Each row of the table is one of 19 crystals that contain yttrium. The columns hold longitudinal speed of sound, Poisson's ratio, elastic constant C12 and volume per atom, and these were computed in MACE 0.3.16 with MACE-MPA-0+D3(BJ).

```
crystal    structure  longitudinal speed of sound (km/s)  Poisson's ratio  C12 (GPa)  volume per atom (Å³)
YAlN2          P-4m2                                6.25           0.4094         94                13.886
LaYAl2O6       P-3m1                                6.67           0.3516        129                12.615
LaYSc2O6       P-3m1                                6.90           0.3140        115                14.269
YScAl2O6          R3                                8.20           0.2905        143                10.689
LuYO3            R32                                5.72           0.2983        135                13.985
YScCO         P6_3mc                                6.87           0.3263         97                15.269
ErYV2O8          I-4                                6.31           0.3236        116                11.991
YAlN2           P3m1                                6.72           0.3759        103                14.104
Y2AlInN4         R3m                                6.99           0.2900        138                12.498
Y2AlGa2N5       R-3m                                7.07           0.3122        140                11.084
Y2ScAlO6       P-6m2                                7.41           0.3113        119                12.737
KYS2            R-3m                                5.23           0.2323         24                25.208
YScO3            R32                                7.38           0.3004        141                13.177
YSc2InN4         R3m                                7.70           0.2258        110                12.362
PaYO4       I4_1/amd                                6.10           0.3352        100                12.934
Y2ScInN4         R3m                                7.19           0.2377        105                13.199
Ba2YTaO6      P4/mmm                                5.94           0.2540        100                15.367
LaYS3           P3m1                                4.55           0.3799         70                24.486
YNbSi2O8       I-4m2                                8.20           0.3221         67                11.346
```

It helps to look at a subset. Among the crystals, 7 contain scandium. Their mean longitudinal speed of sound is 7.38 km/s, against 6.31 km/s for the remaining ones. For most crystals here, the volume per atom and the longitudinal speed of sound change in opposite directions. A larger volume per atom usually comes with a lower longitudinal speed of sound. Not every pair fits. Compare Y2ScInN4 (volume per atom 13.199 Å³, longitudinal speed of sound 7.19 km/s) with ErYV2O8 (volume per atom 11.991 Å³, longitudinal speed of sound 6.31 km/s). The volume per atom is larger for Y2ScInN4, and yet the longitudinal speed of sound is higher.